For 9 crystals of space group C222, the following table gives the shear modulus, bulk modulus and lattice parameter c as calculated with PBE in the unnamed code.

```
crystal    shear modulus (GPa)  bulk modulus (GPa)  c (Å)
CoAuSn8                  26.96               55.15   6.51
In6AsP5                  30.18               57.54   6.00
Ta2NbGe6                106.61              148.00   6.82
Zr3TiO8                  42.23              174.16   5.62
Ti3SnO8                  48.22              171.41   5.43
ZrHfGe2O8                56.22              167.88   5.46
ZnNiSn8                  15.30               49.53   6.48
Cd6TeSeS4                15.96               48.04   6.09
W2MoSn6                  68.41              128.31   7.51
```

The bulk modulus and the shear modulus mostly go up together in this table: a higher bulk modulus usually comes with a higher shear modulus. Not all crystals follow this pattern. The bulk modulus is higher for Zr3TiO8 (174.16 GPa) than for Ta2NbGe6 (148.00 GPa), whereas the shear modulus of Zr3TiO8 (42.23 GPa) is lower than that of Ta2NbGe6 (106.61 GPa). Looking down the shear modulus column, the largest value belongs to Ta2NbGe6 (106.61 GPa) and the smallest to ZnNiSn8 (15.30 GPa).